**Effective electron mass and band gap across crystals that contain chlorine**

We calculate the effective electron mass and band gap of 6 crystals that contain chlorine with SCAN, using GPAW, and collect the results below. We relax all structures with PBEsol before these calculations. Unlike the other columns, the mean atomic mass follows from the formula rather than from the calculations.

```json
[
  {"crystal": "Li4ZnCdCl8 (F-43m)", "electron mass (mₑ)": 0.43, "band gap (eV)": 4.6, "mean atomic mass (u)": 34.9},
  {"crystal": "Li2CdCl4 (spinel)", "electron mass (mₑ)": 0.43, "band gap (eV)": 4.3, "mean atomic mass (u)": 38.3},
  {"crystal": "RbKPtCl6 (F-43m)", "electron mass (mₑ)": 0.68, "band gap (eV)": 2.3, "mean atomic mass (u)": 59.1},
  {"crystal": "Cu4ICl3 (P-43m)", "electron mass (mₑ)": 0.25, "band gap (eV)": 1.0, "mean atomic mass (u)": 60.9},
  {"crystal": "Cs2YAgCl6 (P4/mmm)", "electron mass (mₑ)": 0.71, "band gap (eV)": 0.6, "mean atomic mass (u)": 67.5},
  {"crystal": "CsPbBrCl2 (P4/mmm)", "electron mass (mₑ)": 0.21, "band gap (eV)": 1.9, "mean atomic mass (u)": 98.2}
]
```

The effective electron mass gives no useful indication of the mean atomic mass here.